## Effective hole mass and minimum direct gap across crystals that contain sulfur

For this table we took 19 crystals that contain sulfur and ran PBEsol calculations in SIESTA to get their effective hole mass and minimum direct gap. The structures we used had already been relaxed with r2SCAN, a different method from the one used here. We did not compute the mean atomic mass. We just read it off the chemical formula.

<table>
<tr><th>crystal</th><th>hole mass (mₑ)</th><th>mean atomic mass (u)</th><th>minimum direct gap (eV)</th></tr>
<tr><td>MgCd2Hg3S6 (P3m1)</td><td>0.19</td><td>87</td><td>0.39</td></tr>
<tr><td>Cd5TeSe2S2 (I-4m2)</td><td>0.19</td><td>91</td><td>0.51</td></tr>
<tr><td>Cd2Ag4GeSnS8 (Pm)</td><td>0.33</td><td>69</td><td>0.54</td></tr>
<tr><td>Hg2Pb4SeS5 (P3m1)</td><td>0.87</td><td>122</td><td>0.56</td></tr>
<tr><td>Mg4Hg2SeS5 (P3m1)</td><td>0.28</td><td>61</td><td>0.57</td></tr>
<tr><td>ZnCd4Se2S3 (R3m)</td><td>0.26</td><td>77</td><td>0.63</td></tr>
<tr><td>Zr3HfS8 (P-4m2)</td><td>0.36</td><td>59</td><td>0.74</td></tr>
<tr><td>MgPbSeS (P-6m2)</td><td>0.29</td><td>86</td><td>1.03</td></tr>
<tr><td>ZrHf2SnS8 (I-42m)</td><td>0.57</td><td>69</td><td>1.12</td></tr>
<tr><td>Pb2SeS (P3m1)</td><td>0.30</td><td>131</td><td>1.21</td></tr>
<tr><td>In2HgS4 (I-4)</td><td>0.39</td><td>80</td><td>1.26</td></tr>
<tr><td>Li4Nb4SO7 (Cm)</td><td>0.70</td><td>34</td><td>1.51</td></tr>
<tr><td>MgCd5S6 (P31m)</td><td>0.43</td><td>65</td><td>1.54</td></tr>
<tr><td>Zn7Se3S4 (R3m)</td><td>0.37</td><td>59</td><td>1.60</td></tr>
<tr><td>Ga2CdS4 (spinel)</td><td>0.69</td><td>54</td><td>1.62</td></tr>
<tr><td>MgZn7Se2S6 (P3m1)</td><td>0.42</td><td>52</td><td>1.73</td></tr>
<tr><td>Ga2HgS4 (I-4)</td><td>0.43</td><td>67</td><td>1.77</td></tr>
<tr><td>Mg5Te4S (I-4m2)</td><td>0.46</td><td>66</td><td>2.24</td></tr>
<tr><td>Cs4Au6S5 (P31m)</td><td>2.83</td><td>125</td><td>2.35</td></tr>
</table>

When we lined up effective hole mass against minimum direct gap, the crystals with a larger effective hole mass mostly had a larger minimum direct gap too, though not in every case. Hg2Pb4SeS5 and Zn7Se3S4 were among the cases that broke the trend. With 0.87 mₑ, Hg2Pb4SeS5 had an effective hole mass that was larger than the 0.37 mₑ of Zn7Se3S4, and still its minimum direct gap of 0.56 eV was smaller than the 1.60 eV of Zn7Se3S4. Likewise, when we put Li4Nb4SO7 next to Ga2HgS4, Li4Nb4SO7 had the larger effective hole mass at 0.70 mₑ compared with 0.43 mₑ, but for minimum direct gap it was the other way round from what the trend suggested, with 1.51 eV for Li4Nb4SO7 being smaller than 1.77 eV for Ga2HgS4. Calculations like these did not tell us whether all of these crystals can be made, and some of them exist only on paper.